Films with (110) faces, calculated band gap, electron affinity and ionisation energy

We calculated the band gap, electron affinity and ionisation energy of 9 films with (110) faces with revPBE, using GPAW. The results are collected in the table. All calculations started from structures that had been relaxed with PBE.

```
crystal	crystal structure	film	band gap (eV)	electron affinity (eV)	ionisation energy (eV)
CuBr(110)	zinc blende	8.1 Å	1.631	2.8	4.5
PbTe(110)	rock salt	4.6 Å	1.200	3.5	4.7
CdTe(110)	zinc blende	7.0 Å	1.618	3.6	5.2
GaSb(110)	zinc blende	4.4 Å	0.990	3.8	4.8
GaP(110)	zinc blende	7.8 Å	1.375	4.0	5.3
CdSe(110)	zinc blende	8.8 Å	1.420	4.2	5.7
GaCuS2(110)	I-42d	5.7 Å	1.087	4.3	5.4
Ga2SbP(110)	–	9 Å, P at the surface	0.418	4.3	4.7
AlCuTe2(110)	I-42d	6.5 Å	0.400	4.5	4.9
```

- The band gap ranged from 0.400 eV for AlCuTe2(110) to 1.631 eV for CuBr(110).
- There was a general trend in the table for the electron affinity to be smaller when the band gap was larger.
- An exception to this was found in CdSe(110) compared with PbTe(110): 1.420 eV against 1.200 eV for the band gap, which is larger for CdSe(110), but 4.2 eV against 3.5 eV for the electron affinity, which is larger for CdSe(110).